## Minimum direct gaps across crystals of three elements

Below you'll find 10 crystals of three elements with their minimum direct gaps. These are calculated values. The method was HSE06+D3(BJ), run in VASP. The structures were not relaxed with the method used here. That step was done with PBE. Unlike the other columns, the mean atomic mass is fixed by the formula.

\begin{tabular}{lrrr}
\hline
crystal & structure & mean atomic mass (u) & minimum direct gap (eV) \\
\hline
CsSnF3 & cubic perovskite & 62 & 2.6 \\
ZnHg3Se4 & P-43m & 123 & 0.3 \\
CaCuF3 & P2/m & 32 & 4.6 \\
LiInTe2 & I4/mcm & 94 & 1.3 \\
GaIn2P3 & I-4m2 & 65 & 1.5 \\
Al3GaS6 & R3 & 34 & 3.1 \\
Zn6Se5S & P3m1 & 68 & 2.4 \\
K6Br4O & R-3c & 52 & 2.9 \\
ZnCdTe2 & R3m & 108 & 1.5 \\
SrIBr & P4/nmm & 98 & 4.3 \\
\hline
\end{tabular}

Mean atomic mass and minimum direct gap mostly move in opposite directions. Where the mean atomic mass is higher, the minimum direct gap is usually smaller. Against this, SrIBr has a higher mean atomic mass than CsSnF3 (98 u against 62 u). Its minimum direct gap, 4.3 eV, is larger than that of CsSnF3, 2.6 eV. The mean minimum direct gap is 1.4 eV for the 3 crystals that contain zinc. It is 2.9 eV for all others.